For 19 crystals that contain gallium, the elastic constant C13, elastic constant C33 and minimum optical phonon frequency listed here come from calculations with PET-OMat-S, carried out in UPET 0.3.1.

| crystal | structure | C13 (GPa) | C33 (GPa) | min. optical phonon at Γ (cm⁻¹) |
|---|---|---|---|---|
| NbGaCo2 | P4/mmm | 152 | 249 | 142.3 |
| Ga3Mo2 | P4/m | 122 | 210 | 104.8 |
| Hf6Ga2W | P-62m | 104 | 125 | 54.5 |
| Hf3Ga2 | P4/mbm | 101 | 141 | 79.6 |
| Ti6GaPb | P-6m2 | 73 | 193 | 96.0 |
| Ti6GaSb | P-6m2 | 73 | 203 | 61.3 |
| AlGa2AsN2 | P3m1 | 57 | 247 | 86.8 |
| Ga3Ag2 | P-3m1 | 55 | 94 | 47.2 |
| Ga2InAsN2 | P3m1 | 54 | 199 | 57.1 |
| Ga3B2P5 | R3m | 50 | 235 | 64.0 |
| ZnCr4Ga | P4/nmm | 43 | 149 | 57.1 |
| La2GaIn | P4/mmm | 43 | 61 | 70.3 |
| AlGaCu2Te4 | I-4 | 39 | 68 | 52.6 |
| BaGa3Cu | I4mm | 38 | 75 | 70.8 |
| AlGa2AsP2 | P3m1 | 33 | 150 | 67.2 |
| Ga2InCuTe4 | I-42m | 27 | 25 | -65.7 |
| GaIn5As3P3 | P3m1 | 26 | 113 | 30.8 |
| Ga3InSb2As2 | P3m1 | 20 | 106 | 35.1 |
| GaInSb2 | P4/mmm | 18 | 111 | -34.0 |

In most cases, the crystals with the higher elastic constant C13 are also the ones with the higher minimum optical phonon frequency. Not every crystal follows suit. Although Hf6Ga2W exceeds BaGa3Cu in elastic constant C13, with 104 GPa against 38 GPa, its minimum optical phonon frequency of 54.5 cm⁻¹ is lower than that of BaGa3Cu, which is 70.8 cm⁻¹. Also at odds with the trend are Ga3Ag2 and AlGa2AsP2. The elastic constant C13 of Ga3Ag2 is higher (55 GPa against 33 GPa for AlGa2AsP2), and yet AlGa2AsP2 shows a minimum optical phonon frequency of 67.2 cm⁻¹ while that of Ga3Ag2 is 47.2 cm⁻¹, so it is Ga3Ag2 whose minimum optical phonon frequency is lower. In the table of phonon frequencies, a negative entry is the usual way of writing an imaginary frequency, and its presence tells us that the structure is not stable in this form.